**Calculated maximum atomic spin moment, substitution energy and change in volume per atom of point defects in crystals that contain copper**

We calculated the maximum atomic spin moment, substitution energy and change in volume per atom of 7 point defects in crystals that contain copper with PBEsol in Quantum ESPRESSO and give the results in the table.

```
crystal    crystal structure                      defect  max. spin moment of an atom (μB)  substitution energy (eV)  change in volume (%)
AlGaCu2O4              P-3m1  Cd-doped, cell of 32 atoms                               0.1                     3.892                 3.499
Cr2CuSe4              spinel  Ag-doped, cell of 28 atoms                               2.6                     0.497                 2.136
VMnCuO4                 Cmcm  Hf-doped, cell of 28 atoms                               3.6                    -1.558                 1.354
Co2Cu                  P-3m1  Zn-doped, cell of 27 atoms                               1.6                     0.026                 0.757
InCuO2                  R-3m   N-doped, cell of 28 atoms                               0.2                     3.704                 0.302
CuPd               CsCl type  Ni-doped, cell of 32 atoms                               0.9                     0.457                -0.201
Cu2O                   Pn-3m  Co-doped, cell of 24 atoms                               1.7                     0.958                -0.421
```

The maximum atomic spin moment ranges from 0.1 μB for Cd-doped AlGaCu2O4 up to 3.6 μB for Hf-doped VMnCuO4. On the whole, the substitution energy falls as the maximum atomic spin moment rises: where the maximum atomic spin moment is larger, the substitution energy tends to be lower. Ag-doped Cr2CuSe4 and Zn-doped Co2Cu go the other way. Although the maximum atomic spin moment of Ag-doped Cr2CuSe4 is larger (2.6 μB versus 1.6 μB), its substitution energy of 0.497 eV is higher than the 0.026 eV found for Zn-doped Co2Cu. Co-doped Cu2O and Ni-doped CuPd likewise do not follow the pattern. Co-doped Cu2O has a larger maximum atomic spin moment than Ni-doped CuPd (1.7 μB and 0.9 μB), while its substitution energy is higher, at 0.958 eV for Co-doped Cu2O and 0.457 eV for Ni-doped CuPd.

The defects are neutral, and their energies are for atoms exchanged with the pure elements.